# Calculated densities of states near the Fermi level of crystals of three elements

Using SIESTA at the LDA level, the densities of states near the Fermi level were worked out for 12 crystals of three elements, as the table shows. The calculations started from structures that had already been relaxed with r2SCAN. No calculation was needed for the mean atomic mass, which followed from each formula.

```
crystal   structure  mean atomic mass (u)  DOS within 0.2 eV of the Fermi level (states/eV per atom)
TiTa3Mo4       Cmm2                   122                                                       0.94
CdAg2Sn          Pm                   112                                                       0.27
In4NiPd      P4/mmm                   104                                                       0.43
Al3GaSb4       Pmm2                    80                                                       0.55
HfMoC2         R-3m                    75                                                       0.32
Ta2NbSi6       C222                    69                                                       0.36
ZrAlCu         Imma                    61                                                       1.16
Ni2IrSi6     I4/mmm                    53                                                       0.17
Ti2WSi6        C222                    50                                                       0.28
VMoN2          Pmma                    44                                                       0.49
TiNbC2         R-3m                    41                                                       0.32
Ca2Ni2O5     P4/mmm                    31                                                       0.78
```

Across these crystals, the mean atomic mass and the density of states near the Fermi level appeared to vary independently.